**The formation energy, density and volume per atom of crystals of three elements**

We calculated the formation energy, density and volume per atom for 14 crystals of three elements with PBE in VASP, and the results are listed below. One column is different from the rest: the mean atomic mass follows from the formula and is not a calculated result.

```
crystal  structure  formation energy (eV/atom)  mean atomic mass (u)  density (g/cm³)  volume per atom (Å³)
Ni2AgSn    Heusler                     −0.0570                    86              9.6                 14.84
Hg2AsCl       P3m1                     −0.1705                   128              6.6                 32.41
HfSi7C8       P3m1                     −0.1886                    29              4.4                 11.16
Mn2PdRh     P4/mmm                     −0.1891                    80              9.0                 14.66
Ir2MoB4       Immm                     −0.1953                    75             12.8                  9.68
AlCoCu        I4mm                     −0.2087                    50              6.9                 11.98
OsWP4           Cm                     −0.2383                    83              9.3                 14.76
Ti2MnCo     P4/mmm                     −0.4081                    52              6.7                 13.08
ZnCd3S4       Amm2                     −0.6579                    66              4.5                 24.53
ScHfRu2     P4/mmm                     −0.6961                   106             10.5                 16.80
ZrNb2N3     I4/mmm                     −1.2556                    53              7.8                 11.27
TiTaN2         P-6                     −1.3223                    64              9.7                 11.03
Sc5VN6       P-3m1                     −1.7550                    30              4.5                 10.95
MgCr2O4   I4_1/amd                     −2.2511                    27              4.3                 10.54
```

Of all the crystals in the table, Hg2AsCl has the largest volume per atom, 32.41 Å³, and Ir2MoB4 has the smallest, 9.68 Å³. There is a tendency here: a larger volume per atom usually goes along with a higher mean atomic mass. Here is one case that does not fit: the volume per atom is 11.98 Å³ for AlCoCu and 9.68 Å³ for Ir2MoB4, while the mean atomic mass is 50 u for AlCoCu and 75 u for Ir2MoB4, so AlCoCu has the lower mean atomic mass of the two.